Crystals of four elements: elastic constant C13, static permittivity and refractive index

This exercise uses 8 crystals of four elements. Their elastic constant C13, static permittivity and refractive index come from calculations with PBEsol in VASP 6.6.1.

| crystal | C13 (GPa) | static relative permittivity | long-wavelength refractive index |
|---|---|---|---|
| LaAlPbO4 (I4mm) | 120.0 | 48.1 | 2.4 |
| Mg6WTeO12 (R-3) | 89.6 | 15.0 | 1.9 |
| NaAgBrCl (R3m) | 27.6 | 9.1 | 2.0 |
| CaTaNO2 (P4mm) | 110.1 | 32.7 | 2.3 |
| MgZnBeTe3 (P3m1) | 28.2 | 9.6 | 2.7 |
| K2IBrO6 (R3m) | 13.5 | 8.5 | 1.9 |
| Sr2H2BrCl (P4mm) | 29.6 | 9.4 | 2.0 |
| La2CdSiO6 (R-3) | 104.8 | 26.1 | 2.2 |

LaAlPbO4 has the highest elastic constant C13 in the table, 120.0 GPa. The lowest elastic constant C13 belongs to K2IBrO6, with 13.5 GPa. As a rule, the elastic constant C13 is higher in the crystals whose static permittivity is higher. The rule is not strict. The trend fails for MgZnBeTe3 and Sr2H2BrCl. Their static permittivity values are 9.6 and 9.4. Their elastic constant C13 values are 28.2 GPa and 29.6 GPa. The elastic constant C13 of MgZnBeTe3 is lower, although its static permittivity is higher. 3 crystals in the table contain bromine. Their mean elastic constant C13 is 23.6 GPa. The other crystals have a mean elastic constant C13 of 90.5 GPa.